**Density, mean nearest-neighbour distance, density of states near the Fermi level and Fermi velocity for a set of crystals that contain tantalum: calculated values**

Listed below are 10 crystals that contain tantalum together with their density, mean nearest-neighbour distance, density of states near the Fermi level and Fermi velocity. Each value is the result of a HISS calculation performed in the unnamed code.

| crystal | density (g/cm³) | mean nearest-neighbour distance (Å) | DOS within 0.2 eV of the Fermi level (states/eV per atom) | mean Fermi velocity (×10⁵ m/s) |
|---|---|---|---|---|
| TaNbCN (R3m) | 11.6 | 2.1703 | 0.20 | 10.403 |
| HfTaCN (R3m) | 14.2 | 2.2159 | 0.23 | 9.256 |
| TaAu3 (P4/mmm) | 18.5 | 2.8787 | 0.42 | 8.054 |
| TaNbW2 (Heusler) | 16.0 | 2.7833 | 0.69 | 7.072 |
| TaPd (P4/nmm) | 14.7 | 2.6792 | 0.33 | 6.476 |
| TiTaW2 (Heusler) | 15.2 | 2.7636 | 0.95 | 6.336 |
| TaAlNi2 (Heusler) | 10.5 | 2.5604 | 0.32 | 5.670 |
| TaPd (R-3m) | 14.6 | 2.8268 | 0.73 | 5.586 |
| Ta2V (I4/mmm) | 13.9 | 2.7098 | 1.10 | 4.862 |
| TaPd (CsCl type) | 14.5 | 2.7764 | 1.17 | 4.204 |

Of the crystals in the table, TaNbCN has the highest Fermi velocity at 10.403 ×10⁵ m/s, and TaPd (CsCl type) the lowest at 4.204 ×10⁵ m/s. Across the table, the Fermi velocity tends to decrease as the density of states near the Fermi level increases, though not in every case. The tendency does not hold for TaNbW2 and TaAlNi2: with 0.69 states/eV per atom the density of states near the Fermi level of TaNbW2 is higher than the 0.32 states/eV per atom of TaAlNi2, while the Fermi velocity of TaNbW2, 7.072 ×10⁵ m/s, is higher than that of TaAlNi2, 5.670 ×10⁵ m/s. Averaged over the 3 crystals that contain palladium, the Fermi velocity is 5.422 ×10⁵ m/s. For the others, the average is 7.379 ×10⁵ m/s.